### Crystals of space group I4/mcm compared by lattice parameter a, density of states near the Fermi level and density

None of the values below were measured. The lattice parameter a, density of states near the Fermi level and density of these 8 crystals of space group I4/mcm were calculated with vdW-DF-cx in SIESTA. Unlike the other columns, the mean atomic mass needs no calculation, since the formula alone fixes it.

```
crystal,a (Å),DOS within 0.2 eV of the Fermi level (states/eV per atom),density (g/cm³),mean atomic mass (u)
KC3,6.414,2.59,1.09,18.8
KP3,7.754,2.60,1.20,33.0
KN3,6.802,2.02,1.22,20.3
LiGaTe2,7.881,0.09,5.28,83.0
CsAgF3,6.271,0.28,5.69,59.6
GaAgTe2,7.802,0.20,7.12,108.2
Zr2Ni,6.435,1.05,7.49,80.4
Hf2Ni,6.364,1.03,13.22,138.6
```

As a rule, the density of states near the Fermi level falls as the mean atomic mass rises in this table. The tendency has exceptions, among them Hf2Ni and LiGaTe2. Although the mean atomic mass of Hf2Ni is higher, at 138.6 u against 83.0 u, its density of states near the Fermi level is higher: 1.03 states/eV per atom against 0.09 states/eV per atom. Among the 3 crystals that contain potassium, the mean density of states near the Fermi level is 2.40 states/eV per atom. For all the others it is 0.53 states/eV per atom.